### Calculated gap between filled and empty levels and maximum atomic spin moment for point defects in crystals that contain oxygen

Below are 12 point defects in crystals that contain oxygen. Their gap between filled and empty levels and maximum atomic spin moment come from HISS calculations carried out in the unnamed plane-wave code. The structures used here had first been relaxed with r2SCAN.

```
crystal    crystal structure                                            defect  gap between filled and empty levels (eV)  max. spin moment of an atom (μB)
Ba4Zr3O10             I4/mmm                        Cs-doped, cell of 34 atoms                                      0.00                             0.485
Li6PBrO5               F-43m                       P vacancy, cell of 51 atoms                                      0.00                             1.186
Sr3GeO5                P-43m                        Al-doped, cell of 36 atoms                                      0.00                             0.253
BaGeB2O6                 R-3                        Al-doped, cell of 70 atoms                                      0.49                             0.105
CuScO2              P6_3/mmc        middle pair of P dopants, cell of 32 atoms                                      0.64                             0.300
ScNbO4                  P2/c                        Ge-doped, cell of 48 atoms                                      0.66                             0.422
TiO2                  rutile                                          6.25% Br                                      1.22                             0.670
LiRuBi2O6             P2_1/c               Bi-on-Li antisite, cell of 40 atoms                                      1.41                             1.869
TiAl2O5                 Cmcm                        Zn-doped, cell of 48 atoms                                      1.46                             0.416
CoMoTeO6                   –  O vacancy (1-fold site), sheet, cell of 35 atoms                                      2.24                             2.715
SiO2                  P3_221                        Bi-doped, cell of 27 atoms                                      2.39                             0.338
CaCl2O4                    –               Cl vacancy, sheet, cell of 27 atoms                                      4.01                             0.350
```

In this table, the maximum atomic spin moment and the gap between filled and empty levels show no clear relation.